This table holds calculated density and volume per atom for 8 crystals of space group R-3c that contain oxygen. The calculations used PET-OMat-S as implemented in UPET 0.3.1. Mean atomic mass is taken from the formula, not from the calculations.

| crystal | density (g/cm³) | mean atomic mass (u) | volume per atom (Å³) |
|---|---|---|---|
| PrTiO3 | 6.34 | 47 | 12.396 |
| LaFeO3 | 6.45 | 49 | 12.508 |
| YCrO3 | 5.45 | 38 | 11.510 |
| Mn2O3 | 4.85 | 32 | 10.820 |
| FeBO3 | 4.10 | 23 | 9.297 |
| Ti2O3 | 4.51 | 29 | 10.586 |
| ZnCO3 | 4.24 | 25 | 9.813 |
| Al2O3 | 3.87 | 20 | 8.753 |

Of all entries, LaFeO3 shows the largest volume per atom (12.508 Å³) and Al2O3 the smallest volume per atom (8.753 Å³). Ordering the crystals by the volume per atom and by the density gives the same sequence.